# Minimum optical phonon frequency, maximum zone-centre phonon frequency without LO shift, volume per atom and formation energy in a set of crystals that contain caesium

MACE 0.3.16 was used with MACE-MPA-0 for all entries. The table holds minimum optical phonon frequency, maximum zone-centre phonon frequency without LO shift, volume per atom and formation energy. It covers 9 crystals that contain caesium.

\begin{tabular}{lrrrrr}
\hline
crystal & structure & min. optical phonon at Γ (cm⁻¹) & max. phonon at Γ, no LO shift (cm⁻¹) & volume per atom (Å³) & formation energy (eV/atom) \\
\hline
Cs3CuGe4 & Pmmn & 19 & 238.2 & 36.49 & -0.20 \\
CsRbH2 & R-3m & 45 & 745.1 & 29.45 & -0.21 \\
CsRbAgAuCl6 & F-43m & -134 & 240.5 & 27.92 & -1.14 \\
CsTe2O6 & Fd-3m & 59 & 497.6 & 16.37 & -1.37 \\
Cs3NbO8 & I-42m & 49 & 817.8 & 20.00 & -1.54 \\
CsCa4AsO3 & P-6m2 & -30 & 479.8 & 26.19 & -1.95 \\
CsBaBr3 & Pnma & 16 & 151.8 & 43.79 & -2.21 \\
CsScHf2O6 & P4/mmm & -306 & 841.2 & 13.99 & -3.03 \\
CsLaHf2O6 & P4/mmm & -78 & 739.8 & 14.49 & -3.37 \\
\hline
\end{tabular}

CsBaBr3 has the largest volume per atom in the table, at 43.79 Å³. CsScHf2O6 has the smallest, at 13.99 Å³. A larger volume per atom mostly goes with a lower maximum zone-centre phonon frequency without LO shift. The link is not strict. An exception is CsRbH2 compared with CsTe2O6. Its volume per atom is larger: 29.45 Å³ versus 16.37 Å³. Its maximum zone-centre phonon frequency without LO shift is higher: 745.1 cm⁻¹ versus 497.6 cm⁻¹. 5 of the crystals contain oxygen. Their mean volume per atom is 18.21 Å³. For the others it is 34.41 Å³.

The table lists frequencies as negative numbers in some rows. By convention, a negative value marks an imaginary frequency. So the structure is not stable in this form.